For 15 crystals of two elements, we calculated Fermi velocity, minimum optical phonon frequency, maximum zone-centre phonon frequency without LO shift and mean nearest-neighbour distance with AM05, using VASP. The results are given in the following table.

| crystal | structure | mean Fermi velocity (×10⁵ m/s) | min. optical phonon at Γ (cm⁻¹) | max. phonon at Γ, no LO shift (cm⁻¹) | mean nearest-neighbour distance (Å) |
|---|---|---|---|---|---|
| Mo2C | CdI2 type | 6.44 | 203.75 | 630 | 2.0939 |
| LuH2 | fluorite | 7.24 | 998.32 | 1201 | 2.1511 |
| CoSi2 | fluorite | 7.60 | 346.27 | 350 | 2.2962 |
| NiSi2 | fluorite | 6.55 | 316.36 | 336 | 2.3283 |
| CuRh3 | Pmmm | 2.88 | 135.18 | 248 | 2.6131 |
| CuAg | Pmmn | 9.76 | 77.44 | 208 | 2.6418 |
| CuAu | P4/mmm | 9.72 | 143.65 | 204 | 2.6890 |
| AlIr3 | Cu3Au type | 3.44 | 102.53 | 275 | 2.6976 |
| GaIr3 | Cu3Au type | 3.05 | 87.39 | 199 | 2.7067 |
| TaNb | P4/mmm | 5.62 | 120.41 | 193 | 2.7357 |
| InAu2 | I4/mmm | 11.23 | 83.43 | 151 | 2.8211 |
| AgAu | P4/mmm | 12.02 | 102.24 | 164 | 2.8515 |
| ScTa | P4/mmm | 3.42 | 36.16 | 140 | 2.8525 |
| LuBr2 | fluorite | 3.60 | 108.02 | 158 | 2.9498 |
| MgIn | P4/mmm | 12.65 | 141.10 | 202 | 3.1446 |

Among these crystals, MgIn has the highest Fermi velocity (12.65 ×10⁵ m/s), while CuRh3 has the lowest (2.88 ×10⁵ m/s). No clear connection between the Fermi velocity and the mean nearest-neighbour distance can be seen in these data.